### A table of formation energy, product of resistivity and mean free path and volume per atom for crystals that contain platinum

The 7 crystals that contain platinum in the following table are characterised by their formation energy, product of resistivity and mean free path and volume per atom, each value being the result of a calculation with PBEsol in GPAW.

\begin{tabular}{lrrr}
\hline
crystal & formation energy (eV/atom) & resistivity × mean free path (×10⁻¹⁶ Ω m²) & volume per atom (Å³) \\
\hline
Cu3Pt (Cu3Au type) & -0.13 & 8.74 & 12.43 \\
Al2PtIr (Heusler) & -0.85 & 7.90 & 13.95 \\
VPt2 (Immm) & -0.56 & 8.32 & 14.21 \\
PtRhMo2 (P4mm) & -0.17 & 9.02 & 14.80 \\
PtMo (Pmma) & -0.35 & 8.86 & 14.87 \\
Al3Pt2 (P-3m1) & -0.97 & 17.15 & 15.94 \\
BaCdPt (P-6m2) & -0.50 & 24.28 & 27.97 \\
\hline
\end{tabular}

Comparing the product of resistivity and mean free path with the volume per atom, one finds that the two mostly rise together, a larger product of resistivity and mean free path going with a larger volume per atom in most of the table. Compare Cu3Pt and Al2PtIr. Although the product of resistivity and mean free path of Cu3Pt is larger (8.74 ×10⁻¹⁶ Ω m² against 7.90 ×10⁻¹⁶ Ω m²), its volume per atom (12.43 Å³) is smaller than the 13.95 Å³ of Al2PtIr.